Listed below are the mean nearest-neighbour distance, density and formation energy of 17 crystals that contain gallium, as calculated in VASP with PBEsol. The column for the mean atomic mass is derived from the formula of each crystal rather than from the calculations.

<table>
<tr><th>crystal</th><th>structure</th><th>mean nearest-neighbour distance (Å)</th><th>density (g/cm³)</th><th>mean atomic mass (u)</th><th>formation energy (eV/atom)</th></tr>
<tr><td>GaAuHg2Se3S</td><td>Cm</td><td>2.4370</td><td>7.6</td><td>117.1</td><td>-0.25</td></tr>
<tr><td>GaBiAsP</td><td>P3m1</td><td>2.5087</td><td>5.9</td><td>96.1</td><td>0.02</td></tr>
<tr><td>AlGa8InSb10</td><td>Pm</td><td>2.6519</td><td>5.4</td><td>95.9</td><td>-0.10</td></tr>
<tr><td>ScGaSb2</td><td>R-3m</td><td>2.8781</td><td>6.2</td><td>89.5</td><td>-0.32</td></tr>
<tr><td>GaInAs2</td><td>Fd-3m</td><td>2.7019</td><td>6.7</td><td>83.6</td><td>-0.04</td></tr>
<tr><td>Ga2CuAgSe4</td><td>I-4</td><td>2.4310</td><td>5.7</td><td>78.3</td><td>-0.43</td></tr>
<tr><td>Ga4Cu</td><td>Im-3m</td><td>2.4318</td><td>6.4</td><td>68.5</td><td>0.06</td></tr>
<tr><td>Al2Ga2InAs5</td><td>I-4m2</td><td>2.4776</td><td>4.8</td><td>68.3</td><td>-0.32</td></tr>
<tr><td>GaCo</td><td>CsCl type</td><td>2.4593</td><td>9.3</td><td>64.3</td><td>-0.34</td></tr>
<tr><td>GaSi</td><td>rock salt</td><td>2.5838</td><td>4.7</td><td>48.9</td><td>0.25</td></tr>
<tr><td>Al2Ga4AsP5</td><td>P1</td><td>2.3636</td><td>3.8</td><td>46.9</td><td>-0.43</td></tr>
<tr><td>V2GaC</td><td>R-3m</td><td>2.1743</td><td>6.5</td><td>45.9</td><td>-0.53</td></tr>
<tr><td>Al2Ga2AsP3</td><td>Pm</td><td>2.3718</td><td>3.6</td><td>45.2</td><td>-0.45</td></tr>
<tr><td>Ga4PN3</td><td>P-43m</td><td>2.0316</td><td>5.5</td><td>44.0</td><td>-0.36</td></tr>
<tr><td>YGaO3</td><td>I4/mcm</td><td>2.0138</td><td>6.3</td><td>41.3</td><td>-2.74</td></tr>
<tr><td>Al7GaN8</td><td>Cm</td><td>1.8940</td><td>3.6</td><td>23.2</td><td>-1.41</td></tr>
<tr><td>Li2AlGaO4</td><td>P-3m1</td><td>1.8126</td><td>3.5</td><td>21.8</td><td>-2.23</td></tr>
</table>

The mean nearest-neighbour distance ranges from 1.8126 Å for Li2AlGaO4 to 2.8781 Å for ScGaSb2. The mean atomic mass and the mean nearest-neighbour distance tend to increase together: crystals with a higher mean atomic mass mostly show a larger mean nearest-neighbour distance. The tendency does not hold for GaAuHg2Se3S and GaInAs2. The mean atomic mass is 117.1 u for GaAuHg2Se3S and 83.6 u for GaInAs2, but the mean nearest-neighbour distance of GaAuHg2Se3S, 2.4370 Å, is smaller than the 2.7019 Å of GaInAs2. Whether each of these crystals can actually be prepared is not determined by calculations of this type, and several exist only on paper.